Comparing change in volume per atom, density of states near the Fermi level and distance to the site's neighbours in point defects in crystals that contain niobium

Using Quantum ESPRESSO with PBEsol, the change in volume per atom, density of states near the Fermi level and distance to the site's neighbours were calculated for 16 point defects in crystals that contain niobium. The table below shows what came out.

```
crystal,crystal structure,defect,change in volume (%),DOS within 0.4 eV of the Fermi level (states/eV per atom),mean distance to neighbours (Å)
Ti2NbN3,Immm,"10% W, −2% biaxial strain in the (010) plane",0.625,0.38,2.136
ZrNb5CN5,P3m1,20% O,0.507,0.28,2.299
Ti3Ta2Nb3C4,P3m1,8.33% Cl,1.935,0.64,2.330
Nb5C2N3,P-6m2,20% Ti,-1.609,0.48,2.191
TaNb3N4,Fmm2,12.5% B,1.761,0.34,2.234
TaNb3As2P2,Pmm2,25% S,-0.336,0.30,2.527
TaNbN2,Pmm2,6.25% O,0.111,0.08,2.242
Nb2AsP,Cm,8.33% Hf,0.991,0.32,2.609
Nb4InC3,P6_3/mmc,25% Zn,-1.208,0.28,2.982
NbSiAs,P4/nmm,"Al-doped, cell of 24 atoms",0.762,0.24,2.584
TaNbRu2,P4/mmm,"25% W, −0.8% biaxial strain in the (001) plane",0.448,0.84,2.639
Nb3CN2,P-6m2,"Mo-doped, cell of 24 atoms",-0.793,0.34,2.207
Nb2CN,Amm2,"B-doped, cell of 24 atoms",0.679,0.42,2.232
NbN,WC type,25% Bi,11.989,0.38,2.426
NbSiC2,P3m1,"Y-doped, cell of 36 atoms",1.954,0.35,2.307
NbMoN2,Pmm2,25% Sb,5.097,0.40,2.367
```

Of all the crystals in the table, TaNbRu2 with 25% W has the highest density of states near the Fermi level, at 0.84 states/eV per atom, and TaNbN2 with 6.25% O has the lowest density of states near the Fermi level, at 0.08 states/eV per atom. In this table, the density of states near the Fermi level and the change in volume per atom do not seem to be related in any clear way.